## Elastic constant C11, mean nearest-neighbour distance and longitudinal speed of sound in a set of crystals of space group R-3m

This table covers elastic constant C11, mean nearest-neighbour distance and longitudinal speed of sound for 9 crystals of space group R-3m. The numbers come from calculations. They were run in LAMMPS with EAM.

```
crystal   C11 (GPa)  mean nearest-neighbour distance (Å)  longitudinal speed of sound (km/s)
Al5Ag2        126.5                                2.859                                5.00
FePd4         282.2                                2.673                                4.79
CoNi3Pd4      249.8                                2.638                                4.75
Cu6Au         157.9                                2.567                                3.84
Cu6Pt         210.4                                2.551                                4.15
NiCu2Pt       246.3                                2.528                                4.10
CoNiCu2       260.1                                2.520                                5.10
Ni5Cu3        289.9                                2.511                                5.45
Fe4Pd         303.6                                2.470                                5.56
```

- A higher longitudinal speed of sound mostly goes with a higher elastic constant C11. The link is not strict.
- Al5Ag2 and NiCu2Pt break this trend. Al5Ag2 has the higher longitudinal speed of sound of the two, 5.00 km/s against 4.10 km/s. Yet its elastic constant C11 is lower: 126.5 GPa against 246.3 GPa.
- Among these crystals, Fe4Pd has the highest longitudinal speed of sound. Cu6Au has the lowest one.